# Calculated entropy at 298 K, Grüneisen parameter and minimum optical phonon frequency for crystals of space group R3c

For this exercise we calculated the entropy at 298 K, Grüneisen parameter and minimum optical phonon frequency of 6 crystals of space group R3c with PET-OMAD-S, using UPET, and collected the results in the table.

```
crystal  entropy at 298 K (J/(K·mol of atoms))  Grüneisen parameter at 300 K  min. optical phonon at Γ (cm⁻¹)
AlBiO3                                      20                          0.81                            79.22
LiOsO3                                      18                          1.09                           161.61
LiNbO3                                      18                          1.21                           155.74
AlInO3                                      16                          0.91                           140.06
ScAlO3                                      14                          0.95                           236.23
AlGaO3                                      14                          1.39                           191.94
```

The minimum optical phonon frequency is highest for ScAlO3, at 236.23 cm⁻¹, and lowest for AlBiO3, at 79.22 cm⁻¹. In most cases, the crystal with the higher minimum optical phonon frequency has the lower entropy at 298 K. A counterexample is found in LiOsO3 and AlInO3: 161.61 cm⁻¹ against 140.06 cm⁻¹ in minimum optical phonon frequency, so LiOsO3 has the higher minimum optical phonon frequency, but 18 J/(K·mol of atoms) against 16 J/(K·mol of atoms) in entropy at 298 K, so its entropy at 298 K is higher.